Crystals of space group P4/mmm that contain cobalt: density, formation energy and volume per atom

For 7 crystals of space group P4/mmm that contain cobalt, the table gives the density, formation energy and volume per atom. The calculations used PBE as implemented in VASP. The column for mean atomic mass is derived from the formula alone.

```
crystal	density (g/cm³)	formation energy (eV/atom)	mean atomic mass (u)	volume per atom (Å³)
Al5Co2Cu3	5.80	-0.35	44.34	12.68
AlFe2Co3	7.55	-0.24	52.58	11.57
CoNiSi2Ge2	6.21	-0.29	53.18	14.22
Co2PdIrSi8	6.20	-0.42	53.43	14.32
Fe2Co3Ni5	8.55	0.09	58.20	11.30
TaNb3Co12	10.12	-0.19	72.93	11.96
ScHfCo2	9.10	-0.41	85.33	15.58
```

The mean atomic mass and the density tend to rise together. For Co2PdIrSi8 and AlFe2Co3 the order is not as expected. Co2PdIrSi8 has a higher mean atomic mass (53.43 u against 52.58 u) and a lower density (6.20 g/cm³ against 7.55 g/cm³). The lower density of Co2PdIrSi8 relative to AlFe2Co3 comes from the room its atoms take up. Its volume per atom is 14.32 Å³, compared with 11.57 Å³ for AlFe2Co3. This outweighs the higher mean atomic mass of Co2PdIrSi8. The density ranges from 5.80 g/cm³ for Al5Co2Cu3 to 10.12 g/cm³ for TaNb3Co12. PBE usually gives volumes slightly larger than measured, and so densities slightly too low.